Below are 10 crystals that contain chlorine with their minimum direct gap, electronic permittivity, static permittivity and minimum optical phonon frequency. All values were calculated with PBE+D3(BJ) using Quantum ESPRESSO 7.5.

| crystal | structure | minimum direct gap (eV) | electronic relative permittivity | static relative permittivity | min. optical phonon at Γ (cm⁻¹) |
|---|---|---|---|---|---|
| AuCl | P4_2/ncm | 1.861 | 5.401 | 6.0 | 26.8 |
| BiCl3 | P-31m | 3.034 | 3.959 | 11.2 | 24.2 |
| CdCl2 | P6_3mc | 3.550 | 3.490 | 7.0 | 24.3 |
| CdCl2 | CdI2 type | 3.605 | 3.526 | 7.1 | 129.4 |
| CdCl2 | R-3m | 3.669 | 3.473 | 7.0 | 125.8 |
| MgCl2 | Pmma | 4.361 | 2.917 | 12.9 | 80.7 |
| Mg2BrCl3 | P3m1 | 4.613 | 3.049 | 5.7 | 25.4 |
| BaCl2 | CdI2 type | 5.077 | 2.756 | 6.4 | 118.8 |
| MgCl2 | R-3m | 5.564 | 2.884 | 5.4 | 156.2 |
| BaCl2 | fluorite | 5.653 | 2.940 | 7.6 | 127.0 |

- The largest minimum direct gap in the table belongs to BaCl2 (fluorite) (5.653 eV), the smallest to AuCl (1.861 eV).
- Crystals with a higher electronic permittivity mostly have a smaller minimum direct gap.
- Compare BaCl2 (fluorite) with BaCl2 (CdI2 type): electronic permittivity 2.940 against 2.756, minimum direct gap 5.653 eV against 5.077 eV. The electronic permittivity of BaCl2 (fluorite) is higher, yet its minimum direct gap is larger.
- Averaged over the 3 crystals that contain magnesium, the minimum direct gap is 4.846 eV. For the remaining crystals it is 3.778 eV.